## Effective electron mass and shear modulus across a set of crystals that contain oxygen

Below are effective electron mass and shear modulus for 9 crystals that contain oxygen. Every value is a calculated result. The calculations used N12 and were run in VASP 6.6.1.

```
crystal                    electron mass (mₑ)  shear modulus (GPa)
Mg2ZnCdO4 (R-3m)                         0.30                   79
MgSiO3 (R3c)                             0.49                  155
Rb2KTaNb2O9 (P3m1)                       0.89                   30
BaSiO3 (cubic perovskite)                0.28                  136
BaTiO3 (R3m)                             1.35                   49
MgTiO3 (R3c)                             2.07                   83
LuAuO2 (P6_3/mmc)                        0.64                   34
K2O (rutile)                             0.40                    8
BaSrTi2O6 (R3m)                          1.02                   55
```

The effective electron mass does not follow the shear modulus in any clear way here. The largest effective electron mass in the table is that of MgTiO3, 2.07 mₑ. The smallest is that of BaSiO3, 0.28 mₑ.